Calculated surface energy and mean nearest-neighbour distance of films with (11-20) faces that contain arsenic

This table collects our PET-OMat-S results for the surface energy and mean nearest-neighbour distance of 17 films with (11-20) faces that contain arsenic. We run all calculations in UPET.

<table>
<tr><th>crystal</th><th>crystal structure</th><th>film</th><th>surface energy (J/m²)</th><th>mean nearest-neighbour distance (Å)</th></tr>
<tr><td>TiAs(11-20)</td><td>P6_3/mmc</td><td>5.5 Å</td><td>1.328</td><td>2.4689</td></tr>
<tr><td>Al2Ga2AsP3(11-20)</td><td>R3m</td><td>5.9 Å</td><td>0.799</td><td>2.3703</td></tr>
<tr><td>Al2GaAs2P(11-20)</td><td>P3m1</td><td>5.9 Å</td><td>0.736</td><td>2.4091</td></tr>
<tr><td>Al4SbAsP2(11-20)</td><td>R3m</td><td>10.1 Å</td><td>0.625</td><td>2.4134</td></tr>
<tr><td>GaInAsP(11-20)</td><td>R3m</td><td>6.2 Å</td><td>0.589</td><td>2.4404</td></tr>
<tr><td>Ga5As4P(11-20)</td><td>R3m</td><td>8.1 Å</td><td>0.565</td><td>2.4369</td></tr>
<tr><td>AlInAs2(11-20)</td><td>R3m</td><td>6.2 Å</td><td>0.561</td><td>2.5133</td></tr>
<tr><td>Ga5As3P2(11-20)</td><td>R3m</td><td>4.0 Å</td><td>0.480</td><td>2.3675</td></tr>
<tr><td>Al3GaBiAs3(11-20)</td><td>R3m</td><td>10.3 Å</td><td>0.473</td><td>2.5103</td></tr>
<tr><td>Ga3Sb2As(11-20)</td><td>P3m1</td><td>6.4 Å</td><td>0.463</td><td>2.5835</td></tr>
<tr><td>Ga4InAs5(11-20)</td><td>R3m</td><td>4.1 Å</td><td>0.406</td><td>2.4523</td></tr>
<tr><td>InAs(11-20)</td><td>wurtzite</td><td>10.7 Å</td><td>0.398</td><td>2.6622</td></tr>
<tr><td>GaIn2As2P(11-20)</td><td>P3m1</td><td>4.2 Å</td><td>0.355</td><td>2.4813</td></tr>
<tr><td>GaInAs2(11-20)</td><td>P3m1</td><td>4.2 Å</td><td>0.351</td><td>2.4836</td></tr>
<tr><td>In4AsP2N(11-20)</td><td>R3m</td><td>4.0 Å</td><td>0.336</td><td>2.3762</td></tr>
<tr><td>NiSnAs2(11-20)</td><td>R3m</td><td>8.0 Å</td><td>0.243</td><td>2.4625</td></tr>
<tr><td>AlGaAsN(11-20)</td><td>R3m</td><td>3.5 Å</td><td>0.130</td><td>1.9880</td></tr>
</table>

AlGaAsN(11-20) gives the lowest surface energy we find in this table, 0.130 J/m², while TiAs(11-20) gives the highest surface energy, 1.328 J/m². We find no clear link between surface energy and mean nearest-neighbour distance here.